The band gaps given below for 7 crystals that contain selenium were obtained from PBEsol+D3(BJ) calculations performed with Quantum ESPRESSO. The atomic positions and cell parameters used were those obtained from a previous r2SCAN+D3(BJ) relaxation. The mean atomic mass listed in the table is not a calculated quantity but follows directly from the chemical formula.

| crystal | structure | mean atomic mass (u) | band gap (eV) |
|---|---|---|---|
| Sb2Te2Se | R3m | 115.5 | 0.4 |
| Sn2SeS3 | Cm | 68.8 | 1.0 |
| Sb2TeSe2 | R-3m | 105.8 | 0.3 |
| SiSeS | P3m1 | 46.4 | 0.6 |
| Ga4Se3S | Cm | 68.5 | 1.0 |
| Bi2Se | P-3m1 | 165.6 | 0.0 |
| GaInSe2 | R3m | 85.6 | 0.4 |

As a rule, though not in every case, the mean atomic mass is lower for crystals whose band gap is larger. The trend does not hold for Sn2SeS3 and SiSeS. The band gap is larger for Sn2SeS3 (1.0 eV) than for SiSeS (0.6 eV), but the mean atomic mass of Sn2SeS3, 68.8 u, is higher than the 46.4 u of SiSeS. The mean band gap is 0.9 eV for the 3 crystals that contain sulfur and 0.3 eV for those that do not.